For 11 crystals of two elements, the table gives the minimum direct gaps as calculated with DD-PBE0 in VASP 6.6.1. The geometries come from an earlier relaxation with r2SCAN. Unlike the other columns, the mean atomic mass is fixed by the chemical formula.

| crystal | structure | mean atomic mass (u) | minimum direct gap (eV) |
|---|---|---|---|
| CdS | zinc blende | 72.23 | 2.1 |
| TeO2 | P2_12_12_1 | 53.20 | 4.9 |
| SnO2 | I4_1/amd | 50.24 | 4.4 |
| SnO2 | Pbca | 50.24 | 3.5 |
| SnO2 | rutile | 50.24 | 3.2 |
| BaH2 | Pnma | 46.45 | 5.0 |
| SrH2 | Pnma | 29.88 | 5.5 |
| KN3 | R-3m | 20.28 | 8.1 |
| SiC | zinc blende | 20.05 | 5.7 |
| CaH2 | Pnma | 14.03 | 5.4 |
| LiN3 | C2/m | 12.24 | 7.0 |

The minimum direct gap ranges from 2.1 eV for CdS to 8.1 eV for KN3. A higher mean atomic mass generally goes with a smaller minimum direct gap.

Compare TeO2 with SnO2 (Pbca): the mean atomic mass is 53.20 u and 50.24 u, so TeO2 has the higher mean atomic mass. The minimum direct gap of TeO2 (4.9 eV) is nevertheless larger than that of SnO2 (Pbca) (3.5 eV). The 3 crystals that contain tin have a mean minimum direct gap of 3.7 eV. The others have a mean of 5.5 eV. The minimum direct gap neither rises nor falls steadily along CaH2 5.4 eV, SrH2 5.5 eV, BaH2 5.0 eV, where only one element changes down a group.